Table of mean nearest-neighbour distance, density and band gap for crystals of three elements

I ran CAM-B3LYP calculations in VASP 6.6.1 for 11 crystals of three elements, and the table gives their mean nearest-neighbour distance, density and band gap. The mean atomic mass is fixed by the formula of each crystal, so it is not an output of the calculations.

| crystal | structure | mean nearest-neighbour distance (Å) | density (g/cm³) | mean atomic mass (u) | band gap (eV) |
|---|---|---|---|---|---|
| In4BiSb3 | P-43m | 2.84 | 6.1 | 129.19 | 1.7 |
| Hg3PbS4 | P-43m | 2.62 | 6.8 | 117.15 | 3.5 |
| HgPbS2 | P-4m2 | 2.67 | 6.3 | 117.98 | 3.7 |
| AlAuSe2 | I-42d | 2.46 | 6.5 | 95.47 | 3.8 |
| LiInSe2 | R-3m | 2.77 | 5.4 | 69.93 | 4.3 |
| KGdTe2 | R-3m | 3.24 | 5.1 | 112.89 | 4.4 |
| KLuTe2 | R-3m | 3.18 | 5.6 | 117.32 | 4.8 |
| AlCuSe2 | I-42d | 2.42 | 4.7 | 62.12 | 5.0 |
| LiInS2 | R-3m | 2.64 | 4.1 | 46.47 | 5.5 |
| AlAgS2 | P3m1 | 2.42 | 4.4 | 49.74 | 5.7 |
| LiInO2 | R-3m | 2.20 | 5.9 | 38.44 | 7.2 |

At the top of the mean nearest-neighbour distance range is KGdTe2 with 3.24 Å, and at the bottom is LiInO2 with 2.20 Å. Crystals with a higher mean atomic mass mostly have a larger mean nearest-neighbour distance as well. Against this trend, Hg3PbS4 has a mean nearest-neighbour distance of 2.62 Å, which is smaller than the 2.77 Å of LiInSe2, although its mean atomic mass of 117.15 u is higher than the 69.93 u of LiInSe2. A pair with almost equal mean atomic mass is Hg3PbS4 and KLuTe2, at 117.15 u and 117.32 u. Their mean nearest-neighbour distance differs clearly, at 2.62 Å and 3.18 Å.